## Computed band gaps across crystals of space group P4mm

This section collects band gaps for 10 crystals of space group P4mm. The values are results of r2SCAN+rVV10 calculations carried out with VASP. The crystal structures used here had been relaxed beforehand with r2SCAN. Unlike the other columns, the mean atomic mass is taken from the formula and not from the calculations.

```
crystal      band gap (eV)  mean atomic mass (u)
SrCaTi2O6            2.253                 31.94
SrCaZr2O6            3.812                 40.61
SrZrO3               3.882                 45.37
SrCaHf2O6            4.247                 58.07
InAg2SbO5            0.000                 59.15
VPbO3                0.357                 61.23
Ca4AlBi              0.000                 66.05
Ti2Ta2Cu5Ag          0.000                 88.32
Ta3W3N4              0.000                115.04
HgSn2Pb2Te5          0.000                149.04
```

Each step down the group in the series SrCaTi2O6 2.253 eV, SrCaZr2O6 3.812 eV, SrCaHf2O6 4.247 eV brings a higher value of the band gap. When the crystals are compared pairwise, the one with the higher mean atomic mass mostly has the smaller band gap. An exception is found in SrCaHf2O6 and SrCaTi2O6. The mean atomic mass is 58.07 u for SrCaHf2O6 and 31.94 u for SrCaTi2O6, so SrCaHf2O6 has the higher mean atomic mass, while its band gap, 4.247 eV, is larger than that of SrCaTi2O6, 2.253 eV. Although SrCaHf2O6 and InAg2SbO5 are very close in mean atomic mass, at 58.07 u and 59.15 u, their values of the band gap, 4.247 eV and 0.000 eV, are clearly apart. The mean band gap is 0.059 eV for the crystals outside the group of 4 that contain strontium, and 3.548 eV within that group.